### Volume per atom and density computed for crystals that contain carbon

Below you will find 8 crystals that contain carbon, each with its volume per atom and density as calculated in MACE with MACE-MPA-0.

```
crystal            volume per atom (Å³)  density (g/cm³)
HfWC2 (R-3m)                      11.23           14.279
TiTaC2 (P2/m)                     10.67            9.835
Zr2CN (R-3m)                      12.60            6.870
Zr2CN (P3m1)                      12.67            6.832
SiSnC4 (P3m1)                     10.33            5.222
Zr4P4C (I4/mmm)                   24.40            3.787
MgSc6CdC2 (Fm-3m)                 19.03            3.757
Sr2CN2Cl2 (C2/m)                  21.62            3.140
```

Of the crystals in the table, HfWC2 has the highest density (14.279 g/cm³) and Sr2CN2Cl2 the lowest density (3.140 g/cm³). The volume per atom and the density mostly move in opposite directions here, with a larger volume per atom usually meaning a lower density.

The tendency does not hold for HfWC2 and SiSnC4. Although HfWC2 has a larger volume per atom (11.23 Å³ against 10.33 Å³), its density (14.279 g/cm³) is higher than that of SiSnC4 (5.222 g/cm³). The reason HfWC2 ends up denser than SiSnC4, despite more room per atom, is the mass of its atoms. They average 96.6 u, while those of SiSnC4 average 32.5 u. Density is simply mean atomic mass over volume per atom, and here the mass wins.